Table of calculated density of states near the Fermi level and Fermi velocity: crystals of two elements

The following table gives the density of states near the Fermi level and Fermi velocity of 7 crystals of two elements, as calculated in the unnamed plane-wave code with HISS.

| crystal | structure | DOS within 0.2 eV of the Fermi level (states/eV per atom) | mean Fermi velocity (×10⁵ m/s) |
|---|---|---|---|
| In2Au | antifluorite | 0.287 | 14.214 |
| AuSn | NiAs type | 0.301 | 11.979 |
| Cu3Ag | I4/mmm | 0.218 | 14.664 |
| AgPd3 | I4/mmm | 0.597 | 5.072 |
| TiSi | NiAs type | 0.378 | 7.226 |
| V2W | I4/mmm | 0.943 | 5.171 |
| AgPt2 | I4/mmm | 0.568 | 6.412 |

The density of states near the Fermi level ranges from 0.218 states/eV per atom for Cu3Ag to 0.943 states/eV per atom for V2W. The density of states near the Fermi level and the Fermi velocity mostly move in opposite directions. A crystal with a higher density of states near the Fermi level usually has a lower Fermi velocity. One exception: V2W has a higher density of states near the Fermi level than AgPd3 (0.943 states/eV per atom against 0.597 states/eV per atom), while the Fermi velocity of V2W is higher (5.171 ×10⁵ m/s against 5.072 ×10⁵ m/s).